**Point defects in crystals that contain scandium compared by outward shift of the neighbours and maximum shift of a host atom**

Below are 10 point defects in crystals that contain scandium. For each, outward shift of the neighbours and maximum shift of a host atom were computed with MACE-MPA-0+D3(BJ) in MACE.

| crystal | crystal structure | defect | mean outward shift of neighbours (Å) | max. shift of a host atom (Å) |
|---|---|---|---|---|
| LaScSi2O7 | C2 | O vacancy (site 2 of 4), cell of 32 atoms | -0.293 | 0.33 |
| ScAlCl6 | R3 | Al-on-Sc antisite, cell of 32 atoms | -0.148 | 0.17 |
| YSc2AlO6 | Cm | Al-on-Sc antisite (site 2 of 2), cell of 30 atoms | -0.085 | 0.55 |
| Y2ScInN4 | Pmmm | Sc-on-Y antisite, cell of 32 atoms | -0.069 | 0.08 |
| ScAl2In3N6 | P3m1 | In vacancy (site 2 of 3), cell of 35 atoms | 0.016 | 0.22 |
| Sc3InN4 | I4/mmm | In vacancy, cell of 31 atoms | 0.055 | 0.08 |
| Sr2ScNbO6 | I4/m | O vacancy (6-fold site), cell of 29 atoms | 0.066 | 0.11 |
| Sc2AlInO6 | R3 | Sc vacancy (site 1 of 2), cell of 39 atoms | 0.145 | 0.31 |
| ScNbPb2O6 | Amm2 | O vacancy (next to 1 Nb), cell of 29 atoms | 0.261 | 0.26 |
| Cs3ScV2O8 | P-3m1 | O vacancy (4-fold site), cell of 27 atoms | 0.344 | 0.81 |

The 6 crystals that contain oxygen have a mean maximum shift of a host atom of 0.40 Å. The others average 0.14 Å. In this table the outward shift of the neighbours neither rises nor falls with the maximum shift of a host atom in any clear way.